## Surface energy and band gap for a set of films that contain aluminium

Below are the surface energy and band gap of 10 films that contain aluminium. All values come from calculations with PBE in Quantum ESPRESSO.

| crystal | crystal structure | film | surface energy (J/m²) | band gap (eV) |
|---|---|---|---|---|
| ZrAl3(100) | I4/mmm | 4.0 Å | 1.70 | 0.0 |
| Al2Ru(110) | I4/mmm | 8.9 Å | 1.73 | 0.0 |
| NbAlCo2(110) | P4/mmm | 5.9 Å | 2.22 | 0.0 |
| Al2Au(110) | antifluorite | 4.3 Å | 1.06 | 0.0 |
| Zr2Al(101) | I4/mcm | 4.2 Å | 1.66 | 0.0 |
| AlCuSe2(110) | I-42d | 6.0 Å | 0.31 | 0.8 |
| AlGa2As2P(010) | Imm2 | 18.0 Å | 0.56 | 1.0 |
| AlGaSbAs(010) | Cm | 8.4 Å | 0.46 | 1.0 |
| AlInO3(100) | C2/m | 12.8 Å | 0.38 | 2.4 |
| CsAlBr4(100) | Pnma | 12.6 Å | 0.04 | 4.3 |

There is a general trend in the table. When the surface energy is higher, the band gap is in most cases smaller. The trend does not hold for AlGa2As2P(010) and AlCuSe2(110). Although AlGa2As2P(010) has the higher surface energy, 0.56 J/m² compared with 0.31 J/m², its band gap of 1.0 eV is larger than that of AlCuSe2(110), 0.8 eV. Of the crystals in the table, NbAlCo2(110) has the highest surface energy (2.22 J/m²) and CsAlBr4(100) has the lowest surface energy (0.04 J/m²).